Table of mean nearest-neighbour distance and band gap for crystals of 5 elements

The table below lists the mean nearest-neighbour distance and band gap of 7 crystals of 5 elements. All values were calculated with AM05 in Quantum ESPRESSO 7.5.

```
crystal	structure	mean nearest-neighbour distance (Å)	band gap (eV)
KNaTaNbO6	Pmmm	2.151	1.84
TiSi2GeN4O2	P1	1.709	2.76
AlGaIn2Sb3As	Amm2	2.625	0.00
KSrCO3F	P-6m2	1.836	4.26
AlGaIn2AsP3	Amm2	2.436	0.70
ZrZnCuAgSe4	I-4	2.446	0.83
SrMgMoPbO6	I-4	2.069	2.12
```

The mean nearest-neighbour distance and the band gap tend to move in opposite directions here: a larger mean nearest-neighbour distance usually comes with a smaller band gap. Compare KSrCO3F with TiSi2GeN4O2. Although KSrCO3F has the larger mean nearest-neighbour distance (1.836 Å versus 1.709 Å), its band gap of 4.26 eV is larger than the 2.76 eV of TiSi2GeN4O2.